Calculated mean nearest-neighbour distance, estimated Vickers hardness and elastic constant C13 for 7 crystals that contain gallium (PBEsol+D3(BJ), SIESTA). The mean atomic mass needs no calculation beyond the formula.

```
crystal  structure  mean atomic mass (u)  mean nearest-neighbour distance (Å)  estimated Vickers hardness (GPa)  C13 (GPa)
AlGaPN         R3m                  35.4                                 2.06                               8.6         71
GaP       wurtzite                  50.3                                 2.35                               7.7         38
GaN       wurtzite                  41.9                                 1.94                              15.2         93
GaAs      wurtzite                  72.3                                 2.44                               6.4         31
Ga2AsP       P-4m2                  61.3                                 2.38                               7.1         55
Ga2AsP        P3m1                  61.3                                 2.37                               7.0         35
Ga3As2P       P3m1                  65.0                                 2.40                               6.9         37
```

The highest elastic constant C13 in the table is that of GaN (93 GPa), the lowest that of GaAs (31 GPa). On the whole, crystals with a higher estimated Vickers hardness also have a higher elastic constant C13, though not without exception. GaP goes against this: its estimated Vickers hardness is higher than that of Ga2AsP (P-4m2) (7.7 GPa against 7.1 GPa), yet its elastic constant C13 of 38 GPa is lower than the 55 GPa of Ga2AsP (P-4m2). Replacing one element by the next one down its group lowers the elastic constant C13 each time: GaN 93 GPa, GaP 38 GPa, GaAs 31 GPa. Taking only the 4 crystals that contain arsenic gives a mean elastic constant C13 of 40 GPa. All other entries give 67 GPa.